Density, minimum direct gap and volume per atom calculated for crystals that contain oxygen

This table reports the density, minimum direct gap and volume per atom of 12 crystals that contain oxygen, calculated with r2SCAN+rVV10 using VASP 6.6.1. Unlike the other columns, the mean atomic mass comes from the formula alone, not from the calculations.

| crystal | mean atomic mass (u) | density (g/cm³) | minimum direct gap (eV) | volume per atom (Å³) |
|---|---|---|---|---|
| Hf2SiSnO8 (Immm) | 52.6 | 7.894 | 2.8 | 11.075 |
| ZrO2 (P4_2/nmc) | 41.1 | 6.086 | 4.7 | 11.207 |
| YAlO3 (P3m1) | 32.8 | 4.548 | 3.8 | 11.968 |
| CaCO3 (R-3c) | 20.0 | 2.730 | 5.8 | 12.177 |
| BaTiO3 (P4mm) | 46.6 | 6.060 | 2.6 | 12.780 |
| Ag2PdO2 (Immm) | 70.8 | 8.774 | 1.1 | 13.406 |
| Na3SbO4 (P-43n) | 31.8 | 3.622 | 2.9 | 14.598 |
| Ca2TaBiO6 (Pmm2) | 56.6 | 5.820 | 2.3 | 16.150 |
| Cd2SO (P4/mmm) | 68.2 | 6.787 | 1.5 | 16.692 |
| LaNbPb2O6 (Pmm2) | 74.2 | 7.235 | 2.3 | 17.035 |
| SnO (Cmce) | 67.4 | 6.414 | 2.0 | 17.437 |
| K3AuO (Pm-3m) | 66.1 | 3.932 | 0.7 | 27.896 |

Of all entries, K3AuO has the smallest minimum direct gap at 0.7 eV, whereas CaCO3 reaches 5.8 eV, the largest minimum direct gap listed. There is a general tendency for the minimum direct gap to be smaller where the mean atomic mass is higher. Compared with K3AuO, LaNbPb2O6 has a higher mean atomic mass (74.2 u vs. 66.1 u) and still a larger minimum direct gap (2.3 eV vs. 0.7 eV), contrary to the trend.